The table below lists the density of states near the Fermi level, mean nearest-neighbour distance and density of 11 crystals that contain tin, as calculated with PBE in GPAW. Mean atomic masses are fixed by the chemical formula and therefore require no calculation.

| crystal | mean atomic mass (u) | DOS within 0.2 eV of the Fermi level (states/eV per atom) | mean nearest-neighbour distance (Å) | density (g/cm³) |
|---|---|---|---|---|
| Si2GeSnP4 (I-4) | 46.4 | 0.323 | 2.38 | 3.663 |
| Si3Ge2SnC2 (Cmm2) | 46.5 | 0.224 | 2.10 | 4.626 |
| ZrSiSnC (P3m1) | 62.5 | 0.541 | 2.15 | 5.390 |
| Ni3SnPbS2 (R-3m) | 80.9 | 0.530 | 2.36 | 7.656 |
| NaAgSn (P6_3/mmc) | 83.2 | 0.391 | 2.99 | 6.019 |
| Ga2Pd3Sn2 (Cm) | 99.4 | 0.418 | 2.64 | 8.494 |
| CuAg2Sn (Pm) | 99.5 | 0.293 | 2.82 | 9.235 |
| Nb6SnPb (Pm-3) | 110.4 | 1.376 | 2.70 | 9.655 |
| Ge2SnPb (P3m1) | 117.8 | 0.106 | 2.72 | 6.236 |
| SrSnTe3 (P6_3/mmc) | 117.8 | 0.739 | 3.19 | 5.660 |
| SnPb (zinc blende) | 163.0 | 0.214 | 2.96 | 6.763 |

The extremes of the density of states near the Fermi level in this set are Nb6SnPb, at 1.376 states/eV per atom, and Ge2SnPb, at 0.106 states/eV per atom, the former being the highest and the latter the lowest. No clear relation between the density and the density of states near the Fermi level appears in this table. A mean density of states near the Fermi level of 0.218 states/eV per atom is found for the 3 entries that contain germanium, against 0.563 states/eV per atom for the rest of the table.